# Calculated minimum optical phonon frequency and Debye temperature of crystals of three elements

The minimum optical phonon frequency and Debye temperature given here for 14 crystals of three elements were calculated, with PET-OMat-S as the method and UPET as the code.

| crystal | min. optical phonon at Γ (cm⁻¹) | elastic Debye temperature (K) |
|---|---|---|
| CoNiB (Aem2) | 123 | 584.4 |
| Co2Ni3Pd (P3m1) | 66 | 449.6 |
| Si7Ge4Sn (Cm) | 61 | 425.3 |
| NiMoO4 (Cmcm) | 104 | 415.2 |
| NbGaNi2 (P4/mmm) | 139 | 398.2 |
| VIrSi (P-62m) | 87 | 387.9 |
| BeWO4 (F-43m) | 46 | 353.1 |
| NiPtW (Imm2) | 116 | 346.3 |
| CaLiAs (P-6m2) | 94 | 344.9 |
| Ta2W2Mo3 (C2/m) | 87 | 335.1 |
| Pt4Si3Ge (P2_1) | 42 | 283.1 |
| TiSnSe4 (Imma) | -92 | 210.8 |
| CaCuBi (Pnma) | 28 | 204.8 |
| InAu2Sb3 (Imm2) | 19 | 127.0 |

The minimum optical phonon frequency ranges from -92 cm⁻¹ for TiSnSe4 to 139 cm⁻¹ for NbGaNi2. In most cases, the crystal with the higher Debye temperature also has the higher minimum optical phonon frequency. Compare Co2Ni3Pd and NiPtW: Co2Ni3Pd has a higher Debye temperature, 449.6 K against 346.3 K, and still its minimum optical phonon frequency of 66 cm⁻¹ is lower than the 116 cm⁻¹ of NiPtW. Splitting the table helps here: 5 crystals contain nickel, with a mean minimum optical phonon frequency of 110 cm⁻¹, while the other crystals average 41 cm⁻¹. By convention, the table lists imaginary phonon frequencies as negative numbers. If any appear, the structure in its present form is not stable.